Crystals of space group C2/m that contain nickel: maximum zone-centre phonon frequency without LO shift, shear modulus and bulk modulus

With UPET, the maximum zone-centre phonon frequency without LO shift, shear modulus and bulk modulus were computed at the PET-OMat-S level for 9 crystals of space group C2/m that contain nickel, which are collected in the following table. Calculations like these leave open whether all of the crystals can be made, and some of them exist only on paper.

\begin{tabular}{lrrr}
\hline
crystal & max. phonon at Γ, no LO shift (cm⁻¹) & shear modulus (GPa) & bulk modulus (GPa) \\
\hline
Al5Ni & 385 & 35.9 & 99 \\
Nb2NiSnO8 & 900 & 43.8 & 72 \\
NaLiNi2O4 & 592 & 65.7 & 105 \\
Fe2NiPt & 248 & 77.5 & 167 \\
Ni5Pd & 296 & 83.4 & 194 \\
AlCo2Ni & 343 & 64.2 & 167 \\
Ga4Ni3 & 272 & 31.5 & 100 \\
AlGaNi4Re2 & 333 & 63.3 & 209 \\
Ni2PbAs2H2O10 & 3422 & 35.4 & 77 \\
\hline
\end{tabular}

A tendency is seen for the maximum zone-centre phonon frequency without LO shift to be lower where the bulk modulus is higher. One deviation is found for AlCo2Ni and Ga4Ni3. The bulk modulus is 167 GPa for AlCo2Ni and 100 GPa for Ga4Ni3, while the maximum zone-centre phonon frequency without LO shift is 343 cm⁻¹ and 272 cm⁻¹, so the maximum zone-centre phonon frequency without LO shift of AlCo2Ni is higher despite its higher bulk modulus. Likewise, a higher bulk modulus is obtained for AlGaNi4Re2 than for Fe2NiPt (209 GPa against 167 GPa), while the maximum zone-centre phonon frequency without LO shift of AlGaNi4Re2, at 333 cm⁻¹, is higher than the 248 cm⁻¹ computed for Fe2NiPt.